Calculated effective hole mass, minimum direct gap and effective electron mass of sheets that contain sulfur

In this example we look at 6 sheets that contain sulfur. For each of them the table gives the effective hole mass, minimum direct gap and effective electron mass, all calculated with r2SCAN using GPAW. It is important to know that the atomic positions and cell shapes came from an earlier relaxation with r2SCAN+D3(BJ).

```
crystal,form,hole mass (mₑ),minimum direct gap (eV),electron mass (mₑ)
HfS2,2 layers,0.272,2.4,0.5
Sn4TeSe4S3,2 layers,0.433,1.0,0.3
PtSnS4,2 layers,0.450,1.6,0.5
WSeS,4 layers,0.683,1.8,0.6
Mo2SeS3,2 layers,1.135,1.4,0.5
Ga2In2Se3S,single layer,3.659,2.3,0.2
```

Of all the crystals listed, HfS2 has the largest minimum direct gap (2.4 eV) and Sn4TeSe4S3 the smallest (1.0 eV). It is worth checking whether the effective electron mass and the minimum direct gap are related, but in this table there is no clear connection between them.